### The density, effective hole mass and band gap of crystals that contain antimony

The values in the table are the density, effective hole mass and band gap of 9 crystals that contain antimony, each calculated with PBEsol in VASP 6.6.1. Whether every one of these crystals could be made was not something the calculations could answer. Some were known only on paper.

```
crystal        structure  density (g/cm³)  hole mass (mₑ)  band gap (eV)
LiHf2SbO6          I-42m              7.7           1.392           1.79
Al4SbAs2P            I-4              3.6           0.245           0.96
Al2In2Sb3As         Pmm2              5.0           0.072           0.32
MgZnSi2Sb2As2         C2              4.4           0.139           0.36
Al6Sb3As2P            Cm              3.8           0.205           0.40
Al5InSb6              Pm              4.5           0.163           0.97
TaInBiSbO8            Cm              7.7           2.301           2.09
Al6Sb5As              Pm              4.2           0.174           0.67
Zr4Co4BiSb3        P-43m              8.8           1.336           1.03
```

The largest effective hole mass belonged to TaInBiSbO8 (2.301 mₑ), the smallest to Al2In2Sb3As (0.072 mₑ). Where the band gap was larger, the effective hole mass was usually larger too. A counterexample came from Al5InSb6 and Al6Sb3As2P: with 0.97 eV the band gap of Al5InSb6 was larger than the 0.40 eV of Al6Sb3As2P, but its effective hole mass of 0.163 mₑ was smaller than 0.205 mₑ. The 5 crystals that contain arsenic had a mean effective hole mass of 0.167 mₑ, the rest one of 1.298 mₑ.